We calculated the maximum shift of a host atom and maximum gap near the Fermi level of 6 yttrium vacancies with PBE. The calculations were run in Quantum ESPRESSO. The results are in the table.

```
crystal,crystal structure,defect,max. shift of a host atom (Å),max. gap near the Fermi level (eV)
Na3CaYSe4,P-43m,"Y vacancy, cell of 35 atoms",0.7,2.525
YPdSb,half-Heusler,"Y vacancy, cell of 23 atoms",0.0,0.273
Y3C2I,P-3m1,"Y vacancy (6-fold site), cell of 23 atoms",0.1,0.434
LaYO3,P3m1,"Y vacancy (site 2 of 3), cell of 44 atoms",1.0,3.102
YSc2AlN4,P2,"Y vacancy (site 1 of 2), cell of 31 atoms",0.2,1.312
Y2SeO2,P-3m1,"Y vacancy, cell of 29 atoms",0.3,2.321
```

If we sort the crystals by maximum gap near the Fermi level, they come in the same order as when sorted by maximum shift of a host atom. There is no exception. The largest maximum shift of a host atom belongs to the Y vacancy in LaYO3, with 1.0 Å. The smallest maximum shift of a host atom belongs to the Y vacancy in YPdSb, with 0.0 Å.